The values of Fermi velocity and maximum atomic spin moment in the table come from rSCAN calculations in GPAW on 12 crystals of three elements. We take the crystal structures as relaxed with PBEsol and do not relax them again. The column for mean atomic mass follows directly from each formula and involves no calculation of the crystal.

```json
[
  {"crystal": "Co2NCl (P3m1)", "mean atomic mass (u)": 42, "mean Fermi velocity (×10⁵ m/s)": 2.464, "max. spin moment of an atom (μB)": 1.88},
  {"crystal": "MnFe2Co (P4/mmm)", "mean atomic mass (u)": 56, "mean Fermi velocity (×10⁵ m/s)": 2.693, "max. spin moment of an atom (μB)": 2.76},
  {"crystal": "FeCoCu (P3m1)", "mean atomic mass (u)": 59, "mean Fermi velocity (×10⁵ m/s)": 2.709, "max. spin moment of an atom (μB)": 2.71},
  {"crystal": "MnGaCo2 (Heusler)", "mean atomic mass (u)": 61, "mean Fermi velocity (×10⁵ m/s)": 2.325, "max. spin moment of an atom (μB)": 2.88},
  {"crystal": "KTiSe2 (R3m)", "mean atomic mass (u)": 61, "mean Fermi velocity (×10⁵ m/s)": 2.087, "max. spin moment of an atom (μB)": 0.76},
  {"crystal": "KVSe2 (R3m)", "mean atomic mass (u)": 62, "mean Fermi velocity (×10⁵ m/s)": 0.980, "max. spin moment of an atom (μB)": 1.96},
  {"crystal": "VPtSi (half-Heusler)", "mean atomic mass (u)": 91, "mean Fermi velocity (×10⁵ m/s)": 1.853, "max. spin moment of an atom (μB)": 1.07},
  {"crystal": "Fe2CoPt (Pmmm)", "mean atomic mass (u)": 91, "mean Fermi velocity (×10⁵ m/s)": 3.379, "max. spin moment of an atom (μB)": 3.01},
  {"crystal": "FeCoPt (P3m1)", "mean atomic mass (u)": 103, "mean Fermi velocity (×10⁵ m/s)": 3.267, "max. spin moment of an atom (μB)": 3.03},
  {"crystal": "MnIrSb (half-Heusler)", "mean atomic mass (u)": 123, "mean Fermi velocity (×10⁵ m/s)": 5.211, "max. spin moment of an atom (μB)": 3.58},
  {"crystal": "FeNiPt2 (P4/mmm)", "mean atomic mass (u)": 126, "mean Fermi velocity (×10⁵ m/s)": 4.621, "max. spin moment of an atom (μB)": 3.36},
  {"crystal": "FeAuPt2 (P4/mmm)", "mean atomic mass (u)": 161, "mean Fermi velocity (×10⁵ m/s)": 3.995, "max. spin moment of an atom (μB)": 3.42}
]
```

Of all entries, MnIrSb has the largest maximum atomic spin moment, at 3.58 μB, and KTiSe2 has the smallest, at 0.76 μB. A larger maximum atomic spin moment tends to go with a higher Fermi velocity in this set. One exception involves MnGaCo2 and FeCoCu. The maximum atomic spin moment of MnGaCo2 is larger (2.88 μB against 2.71 μB), but its Fermi velocity is lower (2.325 ×10⁵ m/s against 2.709 ×10⁵ m/s). The 6 crystals that contain iron have a mean maximum atomic spin moment of 3.05 μB, the others one of 2.02 μB.